## Data set: films with (010) faces that contain boron and their surface energy, maximum atomic spin moment, density of states near the Fermi level and work function

Each row of the table is one of 7 films with (010) faces that contain boron. The columns give surface energy, maximum atomic spin moment, density of states near the Fermi level and work function, calculated with PBE and the program GPAW 26.7.0.

```
crystal      crystal structure   film  surface energy (J/m²)  max. spin moment of an atom (μB)  DOS within 0.2 eV of the Fermi level (states/eV per atom)  work function (eV)
CoNiB(010)                Ima2  5.0 Å                    2.7                              1.28                                                       1.07                4.29
FeCoB2(010)             Pmc2_1  3.9 Å                    2.8                              2.41                                                       0.95                4.58
Mn2WB4(010)               Immm  4.6 Å                    3.2                              2.61                                                       0.60                5.03
FeCoB(010)                Pbcm  5.0 Å                    3.1                              2.61                                                       1.05                3.80
NbMnB2(010)               Amm2  4.8 Å                    3.3                              2.64                                                       0.75                4.23
FeNiB2(010)               Amm2  8.8 Å                    2.9                              2.01                                                       0.52                4.64
VFeB2(010)                Amm2  7.5 Å                    3.6                              1.79                                                       0.67                4.44
```

Next we compare the work function with the density of states near the Fermi level. Crystals with a larger work function mostly have a lower density of states near the Fermi level. An exception to the trend: CoNiB(010) has a larger work function than FeCoB(010) (4.29 eV against 3.80 eV), but a higher density of states near the Fermi level (1.07 states/eV per atom against 1.05 states/eV per atom). Of the crystals in the table, 3 contain cobalt. Their average work function is 4.22 eV. For the remaining crystals the average is 4.58 eV.